Calculation record: surface energy and work function of films with (11-20) faces that contain copper

Listed below are 18 films with (11-20) faces that contain copper with their surface energy and work function, calculated in VASP at the r2SCAN level.

| crystal | crystal structure | film | surface energy (J/m²) | work function (eV) |
|---|---|---|---|---|
| CuIr(11-20) | R-3m | 4.0 Å | 2.5 | 4.420 |
| Al6Ni2CuPt(11-20) | P3m1 | 8.2 Å | 1.6 | 4.811 |
| CuRhO2(11-20) | R-3m | 4.6 Å | 1.6 | 4.713 |
| Al6NiCuPt2(11-20) | P3m1 | 8.3 Å | 1.5 | 4.831 |
| Al3NiCu(11-20) | P-3m1 | 4.1 Å | 1.5 | 4.657 |
| Al4CuRu(11-20) | R-3m | 6.1 Å | 1.5 | 4.392 |
| Al6Cu3Ir(11-20) | P3m1 | 8.3 Å | 1.4 | 4.723 |
| Al3CuPt(11-20) | P3m1 | 6.3 Å | 1.4 | 4.680 |
| AlCu(11-20) | R-3m | 8.2 Å | 1.3 | 4.572 |
| Cu2Ag(11-20) | P-3m1 | 5.4 Å | 1.3 | 4.256 |
| Al2Cu(11-20) | CdI2 type | 7.1 Å | 1.2 | 4.315 |
| CuAg(11-20) | R-3m | 6.9 Å | 1.2 | 4.166 |
| Al3Cu2(11-20) | P-3m1 | 6.1 Å | 1.1 | 4.660 |
| Al3CuAg(11-20) | P3m1 | 8.4 Å | 0.9 | 4.489 |
| NiCuSb2(11-20) | P-3m1 | 14.2 Å | 0.9 | 4.649 |
| CrCuS2(11-20) | R3m | 5.2 Å | 0.8 | 5.298 |
| ScCu2N2Cl(11-20) | P-6m2 | 6.3 Å | 0.6 | 4.713 |
| ScCu2IN2(11-20) | P-6m2 | 6.5 Å | 0.5 | 4.669 |

In the table, the work function of CrCuS2(11-20) (5.298 eV) is the largest, and that of CuAg(11-20) (4.166 eV) the smallest. The work function and the surface energy appear unrelated in these data.